## Computed values of lattice parameter a and density for crystals of space group I-4 that contain tellurium

The 6 crystals of space group I-4 that contain tellurium in the table below are compared by their lattice parameter a and density, which were computed with the chgnet package at the CHGNet 0.3.0 level. It should be said that the mean atomic mass does not come from the calculations but simply from the formula of each crystal.

| crystal | mean atomic mass (u) | a (Å) | density (g/cm³) |
|---|---|---|---|
| BeTeO4 | 33.43 | 4.931 | 3.7 |
| Al2CdTe4 | 96.68 | 6.319 | 4.7 |
| LiIn2CuTe4 | 101.32 | 6.350 | 5.2 |
| Ga2CdTe4 | 108.89 | 6.287 | 5.3 |
| In2CdTe4 | 121.78 | 6.552 | 5.2 |
| HfSnTe4 | 134.60 | 6.370 | 5.4 |

There is a tendency in the table for a higher mean atomic mass to go together with a larger lattice parameter a, even if not every crystal fits it. One exception can be seen when comparing Ga2CdTe4 with Al2CdTe4. Although Ga2CdTe4 has the higher mean atomic mass (108.89 u against 96.68 u), its lattice parameter a of 6.287 Å is smaller than that of Al2CdTe4, which is 6.319 Å.